Calculation record: net spin moments per atom of crystals that contain oxygen

Listed below are 10 crystals that contain oxygen with their net spin moments per atom, calculated in FLEUR MaX-R8.1 at the LDA (VWN) level. The geometries had been relaxed with PBE before the present calculations. The column of mean atomic mass is derived from the formula alone.

```
crystal           structure  net moment per atom (μB)  mean atomic mass (u)
RuPbO3     cubic perovskite                      0.22                    71
ZrRuPb2O6              C2/m                      0.20                    70
Ba2NbRuO6            P4/mmm                      0.07                    56
Sr2LaRuO6               R-3                      0.30                    51
La2ScFeO6               R-3                      0.43                    47
FeO               rock salt                      2.00                    36
MnFeO2             I4_1/amd                      2.10                    36
MnO               rock salt                      2.31                    35
Fe2CoO4              spinel                      0.71                    34
VO2                P4_2/mnm                      0.32                    28
```

MnO shows the largest net spin moment per atom in the table, 2.31 μB. The smallest net spin moment per atom, 0.07 μB, belongs to Ba2NbRuO6. Ordering the crystals by net spin moment per atom shows that the mean atomic mass is generally lower where the net spin moment per atom is larger. Compared with VO2, MnFeO2 has a larger net spin moment per atom (2.10 μB against 0.32 μB) but a mean atomic mass that is higher (36 u against 28 u). This pair runs against the tendency. Splitting the table gives 4 crystals that contain ruthenium, with a mean net spin moment per atom of 0.20 μB. The other crystals average 1.31 μB.